Crystals that contain silicon compared by density, volume per atom and formation energy

We report here the density, volume per atom and formation energy of 10 crystals that contain silicon. Each value comes from a PBEsol calculation run in VASP.

```
crystal	structure	density (g/cm³)	volume per atom (Å³)	formation energy (eV/atom)
ZrTi2VSi8	Pmm2	4.5	14.24	-0.607
PdSi2	I4/mcm	6.1	14.67	-0.223
Hf4Ta5NbSi6	P3	11.7	16.63	-0.661
Si3C3N8	Pm	3.4	8.18	-0.265
Ti2SiGe	Cmmm	5.5	14.82	-0.577
NiPd3Pt2Si2Ge	Pm	12.0	13.83	-0.663
Ti3SiGe4	P3m1	4.1	23.68	0.470
Si5Ge3	P-43m	3.6	20.93	0.011
Si2Sn	Cm	4.0	24.33	0.115
Li4InAgSi2	R-3m	4.3	14.91	-0.158
```

When the crystals are compared pairwise, the one with the larger volume per atom mostly has the higher formation energy too. Not every pair follows the rule. For Hf4Ta5NbSi6 the volume per atom is 16.63 Å³ and for PdSi2 it is 14.67 Å³, yet the formation energy of Hf4Ta5NbSi6 (−0.661 eV/atom) is lower than that of PdSi2 (−0.223 eV/atom).